## Table of Poisson's ratio, transverse speed of sound, longitudinal speed of sound and Young's modulus for crystals of three elements

Values of Poisson's ratio, transverse speed of sound, longitudinal speed of sound and Young's modulus for 7 crystals of three elements follow. They were calculated with RPBE in GPAW 26.7.0.

| crystal | structure | Poisson's ratio | transverse speed of sound (km/s) | longitudinal speed of sound (km/s) | Young's modulus (GPa) |
|---|---|---|---|---|---|
| Ge4Te3S | Pm-3m | 0.170 | 2.7 | 4.223 | 92.64 |
| Ge4TeS3 | Pm-3m | 0.185 | 3.0 | 4.825 | 100.09 |
| NbVC2 | P4/mmm | 0.218 | 5.4 | 9.058 | 482.54 |
| SiGeSn2 | P-4m2 | 0.225 | 2.6 | 4.317 | 76.63 |
| Al2SbAs | P-4m2 | 0.243 | 3.0 | 5.077 | 82.78 |
| Al3As2P | P3m1 | 0.247 | 3.6 | 6.292 | 103.92 |
| HfPtSi | half-Heusler | 0.320 | 2.3 | 4.542 | 165.90 |

Where the transverse speed of sound is higher, the longitudinal speed of sound is mostly higher as well. Compared with HfPtSi, Ge4Te3S has the higher transverse speed of sound (2.7 km/s against 2.3 km/s), yet its longitudinal speed of sound of 4.223 km/s is lower than the 4.542 km/s of HfPtSi. The highest transverse speed of sound belongs to NbVC2, at 5.4 km/s. The lowest transverse speed of sound belongs to HfPtSi, at 2.3 km/s.